For 11 crystals that contain cobalt, the longitudinal speed of sound, elastic constant C33 and density were calculated with PET-OMat-S using UPET, and the results are collected in the table below.

| crystal | structure | longitudinal speed of sound (km/s) | C33 (GPa) | density (g/cm³) |
|---|---|---|---|---|
| CoPt | P4/mmm | 4.26 | 225.05 | 15.7 |
| InCo2Cu | P3m1 | 4.27 | 202.02 | 8.6 |
| CoNiPt2 | I-4m2 | 4.30 | 276.22 | 15.7 |
| CoW4P | P4/mcc | 5.05 | 414.05 | 16.1 |
| Co3IrSi3Ge | R3 | 5.87 | 352.38 | 9.1 |
| CoNi3 | I4/mmm | 5.96 | 270.82 | 9.1 |
| VCo6Ge6 | P6/mmm | 5.96 | 399.76 | 8.3 |
| Mn4Co2SiGe | P-4m2 | 6.48 | 286.16 | 7.9 |
| Mg5Co9P7 | P-6 | 6.58 | 206.47 | 5.5 |
| Co2Ni3O5 | R-3m | 6.66 | 281.42 | 6.5 |
| FeCoP | P-62m | 6.91 | 361.93 | 7.4 |

As the density becomes higher, the longitudinal speed of sound mostly becomes lower, with some exceptions. CoW4P and InCo2Cu go against this tendency. The density is higher for CoW4P (16.1 g/cm³) than for InCo2Cu (8.6 g/cm³), whereas the longitudinal speed of sound of CoW4P, 5.05 km/s, is higher than that of InCo2Cu, 4.27 km/s. At the top of the range for density is CoW4P, with 16.1 g/cm³. At the bottom is Mg5Co9P7, with 5.5 g/cm³.